### Calculated density and mean nearest-neighbour distance for crystals of three elements

Table of density and mean nearest-neighbour distance for 9 crystals of three elements. The calculations were done in VASP 6.6.1 with PBE. For the mean atomic mass, the formula is all we need, so it isn't a result of the calculations.

```
crystal         structure  density (g/cm³)  mean nearest-neighbour distance (Å)  mean atomic mass (u)
CdPd5As            P4/mmm           10.278                                 2.61                 102.8
Zn3CdO4              P3m1            5.741                                 2.02                  46.6
ZrWS4              P222_1            4.053                                 2.32                  67.2
CsSnF3   cubic perovskite            4.628                                 2.60                  61.7
LaY3N4              Pm-3m            6.065                                 2.51                  57.7
LaAsTe               Pnma            6.558                                 3.02                 113.8
HfWN                 Cmmm           14.969                                 2.11                 125.4
Pd4SiPb              Pmmn           10.863                                 2.48                 110.2
TiPtSi2            P2_1/m            7.862                                 2.48                  74.8
```

In most cases the crystal with the higher mean atomic mass also has the higher density. Not every pair follows it. For ZrWS4 the mean atomic mass is 67.2 u and for Zn3CdO4 it is 46.6 u, but the density of ZrWS4 (4.053 g/cm³) is lower than that of Zn3CdO4 (5.741 g/cm³). For ZrWS4, the heavier atoms are outweighed by a larger volume per atom: 27.54 Å³, compared with 13.47 Å³ for Zn3CdO4. That is why ZrWS4 is the less dense of the two.